**Computed density, bulk modulus, shear modulus and formation energy for crystals of space group Pmn2_1 that contain sulfur**

Table 1 lists the density, bulk modulus, shear modulus and formation energy of 8 crystals of space group Pmn2_1 that contain sulfur. I calculated all values with PET-MAD-S 1.6 in UPET.

```
crystal,density (g/cm³),bulk modulus (GPa),shear modulus (GPa),formation energy (eV/atom)
Mg3AlBS6,2.343,53.0,26,-1.32
AlCd2AgS4,4.351,61.9,18,-0.89
NbMoS4,4.677,86.2,68,-0.88
ZnHgS2,6.065,63.3,21,-0.60
CuInS2,4.729,64.0,22,-0.59
CdHgS2,6.075,57.3,14,-0.53
IrBiS,11.633,128.3,74,-0.31
CuAgSb2S4,5.028,37.7,18,-0.30
```

I observe a general tendency for the bulk modulus to be higher in crystals whose shear modulus is higher, with some exceptions. The trend breaks down for Mg3AlBS6 relative to AlCd2AgS4. Its shear modulus is higher, at 26 GPa against 18 GPa, but its bulk modulus is lower, at 53.0 GPa against 61.9 GPa. The calculated bulk modulus is lowest for CuAgSb2S4, with 37.7 GPa, and highest for IrBiS, with 128.3 GPa. The calculations do not indicate which of these crystals can be synthesized, and some of them are purely hypothetical.